Results for crystals that contain lanthanum: formation energy, density and mean nearest-neighbour distance

Listed are 14 crystals that contain lanthanum with their formation energy, density and mean nearest-neighbour distance, each calculated with r2SCAN in VASP.

```
crystal	structure	formation energy (eV/atom)	density (g/cm³)	mean nearest-neighbour distance (Å)
CaLaTiFeO6	F-43m	-3.08	5.3	2.0964
La3Sc	Imm2	0.06	5.6	3.4871
La2TiAlSe6	Fm-3m	-1.42	5.7	2.6544
Sr2LaTaO6	P4/mmm	-3.03	6.1	2.2472
La5In3	P6_3/mcm	-0.49	6.2	3.3427
SrLaNb2O6	I-42m	-3.11	6.4	2.1564
LaZrNO2	Imma	-3.06	6.5	2.1674
La3YTe4O4	C2	-2.60	6.5	2.5136
La3Y3Ta2O14	C2	-3.73	6.7	2.1186
Ba2LaTaO6	C2/m	-3.43	7.1	2.1816
LaZn3SiPb	P6_3/mmc	-0.03	7.5	2.8559
KLaHf2O6	Amm2	-3.65	7.6	2.1872
LaYAu2O4	P-6m2	-2.43	7.9	2.1002
LaNiPd4	Cmmm	-0.55	9.8	2.6646
```

The mean nearest-neighbour distance of La3Sc, 3.4871 Å, is the largest in the table, and that of CaLaTiFeO6, 2.0964 Å, is the smallest. The mean nearest-neighbour distance and the formation energy tend to increase together across the table. An exception is KLaHf2O6: its mean nearest-neighbour distance is larger than that of LaYAu2O4 (2.1872 Å against 2.1002 Å), yet its formation energy is lower (-3.65 eV/atom against -2.43 eV/atom).

Some of these crystals exist only on paper, and calculations of this kind cannot show whether all of them can be made.